We calculated the Young's modulus, density and bulk modulus of 14 crystals that contain carbon with CHGNet 0.3.0, using the chgnet package. The results are collected in the table. It should be remembered that not all of these crystals need be makeable. The calculations do not decide this, and some exist only on paper.

| crystal | structure | Young's modulus (GPa) | density (g/cm³) | bulk modulus (GPa) |
|---|---|---|---|---|
| K4HfCO6 | Imm2 | 31.6 | 3.35 | 34.9 |
| MoC | rock salt | 40.5 | 8.54 | 316.0 |
| GeC | zinc blende | 73.2 | 5.76 | 203.5 |
| SiC | zinc blende | 124.5 | 3.17 | 219.2 |
| SrFeCO2 | P4/mmm | 127.2 | 5.14 | 89.3 |
| GeSiC2 | P-4m2 | 130.8 | 4.59 | 148.2 |
| CaCoCO2 | P4/mmm | 133.7 | 4.48 | 145.5 |
| Si3GeC4 | P-43m | 135.1 | 3.92 | 171.8 |
| TaC | rock salt | 155.6 | 14.21 | 268.5 |
| Hf2CN | P4/mmm | 208.5 | 13.15 | 287.0 |
| CO2 | P4_12_12 | 219.0 | 3.12 | 99.8 |
| HfC | rock salt | 238.6 | 12.58 | 237.7 |
| Hf4C3N | Pm-3m | 240.8 | 12.87 | 273.1 |
| TiC | rock salt | 274.1 | 4.89 | 274.9 |

The density ranges from 3.12 g/cm³ for CO2 to 14.21 g/cm³ for TaC. As a rule, the bulk modulus is higher where the density is higher, though the rule is not strict. Compare SrFeCO2 with SiC. The density of SrFeCO2 is higher (5.14 g/cm³ against 3.17 g/cm³), while its bulk modulus is lower (89.3 GPa against 219.2 GPa), contrary to the tendency. The mean density is 10.49 g/cm³ for the 4 crystals that contain hafnium and 5.78 g/cm³ for all others. With a density of 3.17 g/cm³ for SiC and 3.12 g/cm³ for CO2, the two are almost equal in density. Their bulk modulus, however, differs clearly: 219.2 GPa against 99.8 GPa.